The following 18 crystals that contain sulfur were calculated with PET-OMat-S in UPET 0.3.1, and the table gives their density, shear modulus, longitudinal speed of sound and Poisson's ratio.

```
crystal	structure	density (g/cm³)	shear modulus (GPa)	longitudinal speed of sound (km/s)	Poisson's ratio
Pb4TeSe2S	Pmmm	7.77	22	3.07	0.29
Al8SiCS2N4	Amm2	2.78	69	8.79	0.26
CoCu2SnS4	C2	4.55	30	4.97	0.32
Mg3Hg2Se3S2	R3m	4.78	16	3.76	0.35
Na2FeSnS4	I-42m	2.86	8	4.10	0.39
NaCrSeS	R3m	3.95	31	4.88	0.25
Zn5SeS4	R3m	4.25	33	5.08	0.29
CdHg3TeSeS2	Amm2	6.78	13	2.98	0.36
Ni2SeS	P-3m1	6.58	15	4.58	0.44
Al2GaInSe2S4	Pm	3.43	12	3.48	0.29
CdPb2S3	Immm	6.89	21	3.45	0.32
Ni3SeS	P3	6.68	46	5.15	0.33
In2Cu2Te3S	C2	5.61	20	3.61	0.32
LiCrSeS	Cm	4.11	31	4.79	0.26
CaTi2S4	Imma	2.92	31	6.22	0.31
Zn3Cd2HgS6	P1	4.87	23	4.29	0.33
ZnCd3S4	P-43m	4.49	21	4.36	0.33
Li4Se3S	P3m1	3.30	14	3.95	0.31
```

In general, the longitudinal speed of sound is higher where the shear modulus is higher. The relation is a tendency, not a rule. The tendency does not hold for Pb4TeSe2S compared with Na2FeSnS4. With a higher shear modulus (22 GPa, against 8 GPa for Na2FeSnS4), Pb4TeSe2S has a lower longitudinal speed of sound, 3.07 km/s against 4.10 km/s.